Listed below are 16 crystals of space group Cmmm with their maximum zone-centre phonon frequency without LO shift and volume per atom. The values were calculated in UPET 0.3.1 at the PET-MAD-S 1.6 level.

| crystal | max. phonon at Γ, no LO shift (cm⁻¹) | volume per atom (Å³) |
|---|---|---|
| PbBrCl | 220.5 | 36.1 |
| CaCdF4 | 450.6 | 15.5 |
| HfTiN | 601.7 | 13.8 |
| K4Br3Cl | 158.2 | 30.4 |
| MgBeC4 | 1964.0 | 11.5 |
| SnSiO4 | 851.5 | 9.9 |
| AuAsF4 | 437.5 | 16.3 |
| TiWC | 796.7 | 12.7 |
| ThMoB4 | 859.4 | 11.2 |
| TiW | 226.3 | 16.1 |
| MoTe2S9 | 423.4 | 28.0 |
| WSiO4 | 904.1 | 9.3 |
| RuWO4 | 718.1 | 10.9 |
| AlRe2B2 | 776.5 | 10.5 |
| Al7Ag | 345.4 | 16.0 |
| TaNb3Ru4 | 250.7 | 15.8 |

Of the crystals in the table, MgBeC4 had the highest maximum zone-centre phonon frequency without LO shift, at 1964.0 cm⁻¹, and K4Br3Cl the lowest, at 158.2 cm⁻¹. Crystals with a higher maximum zone-centre phonon frequency without LO shift mostly had a smaller volume per atom. MgBeC4 and SnSiO4 went against this. With a maximum zone-centre phonon frequency without LO shift of 1964.0 cm⁻¹, MgBeC4 exceeded SnSiO4, at 851.5 cm⁻¹, yet the volume per atom of MgBeC4 was 11.5 Å³ and thus larger than the 9.9 Å³ of SnSiO4.